This entry collects the volume per atom, density of states near the Fermi level and c-axis Drude plasma energy of 13 crystals of four elements. The values are results of PBEsol calculations performed with Quantum ESPRESSO.

```
crystal	structure	volume per atom (Å³)	DOS within 0.2 eV of the Fermi level (states/eV per atom)	c-axis Drude plasma energy (eV)
TiCrCN	R3m	8.956	0.743	4.835
AlCuIrRu	P3m1	13.338	0.647	4.859
TaVMoC2	R3m	11.223	0.623	6.152
TaNbMoC2	R3m	12.138	0.508	6.354
TiTaAlMo	P4mm	16.020	0.503	3.251
TiTaVC2	R3m	11.337	0.415	2.623
HfTaVC2	R3m	12.245	0.394	2.549
TaNbVC2	R3m	11.704	0.391	5.214
Hf2VCN2	P3m1	10.661	0.386	3.741
ZrVWC2	R3m	11.974	0.333	4.168
ZrHfCN	P3m1	12.070	0.313	5.630
Zr2NbCN2	P3m1	11.575	0.310	6.296
ZrHf2CN2	P3m1	11.841	0.270	6.492
```

The density of states near the Fermi level and the c-axis Drude plasma energy do not appear to be related in any systematic way here. A similar density of states near the Fermi level, 0.508 states/eV per atom for TaNbMoC2 and 0.503 states/eV per atom for TiTaAlMo, is accompanied here by a distinct difference in c-axis Drude plasma energy, 6.354 eV as compared with 3.251 eV.